## Summary of maximum atomic spin moments across crystals that contain cobalt

I've put the maximum atomic spin moments of 9 crystals that contain cobalt into the table below. The figures come from r2SCAN calculations run in the unnamed code. The mean atomic masses come straight from the chemical formulae rather than from the calculations.

| crystal | mean atomic mass (u) | max. spin moment of an atom (μB) |
|---|---|---|
| Cr2FeCoO6 (R3) | 31.48 | 3.875 |
| Mn2FeCo2Ni2Cu (P4mm) | 58.06 | 3.463 |
| Fe2Co3Ni2Pd (Pmmm) | 64.04 | 3.087 |
| LiCoF4 (P2_1/c) | 23.64 | 3.054 |
| Fe2Co3Ni3 (Pmmm) | 58.07 | 3.010 |
| TaNbCo8Mo2 (P3m1) | 78.10 | 1.866 |
| Co2Pt2SiGe (Pm) | 101.46 | 1.598 |
| AlCoCuRu (P4mm) | 62.63 | 1.402 |
| Ta4Co7Ge6 (Im-3m) | 92.48 | 1.330 |

Of all the crystals here, Cr2FeCoO6 has the largest maximum atomic spin moment (3.875 μB) and Ta4Co7Ge6 the smallest (1.330 μB). There is a general tendency for the mean atomic mass to be lower where the maximum atomic spin moment is larger. Take Mn2FeCo2Ni2Cu and LiCoF4, which do not fit: the maximum atomic spin moment of Mn2FeCo2Ni2Cu is larger (3.463 μB, against 3.054 μB for LiCoF4), whilst its mean atomic mass is higher (58.06 u, against 23.64 u). The 4 crystals that contain iron have a mean maximum atomic spin moment of 3.359 μB, compared with 1.850 μB for the rest.